### A table of crystals of space group Cm with their density and effective hole mass

The table lists 7 crystals of space group Cm with their density and effective hole mass, calculated with PBEsol in GPAW 26.7.0.

| crystal | density (g/cm³) | hole mass (mₑ) |
|---|---|---|
| Li2HgSnSe3S | 5.0 | 0.37 |
| AlIn3As2P2 | 4.8 | 0.11 |
| AlGaSbAs | 4.7 | 0.08 |
| NaLiY2Se4 | 4.6 | 0.38 |
| Al3InO6 | 4.6 | 2.81 |
| Rb3Ge3I6Br2Cl | 4.3 | 0.07 |
| Al4Sb2AsP | 3.8 | 0.21 |

Al3InO6 has the largest effective hole mass in the table, 2.81 mₑ, and Rb3Ge3I6Br2Cl the smallest, 0.07 mₑ. The density does not follow the effective hole mass in any clear way here.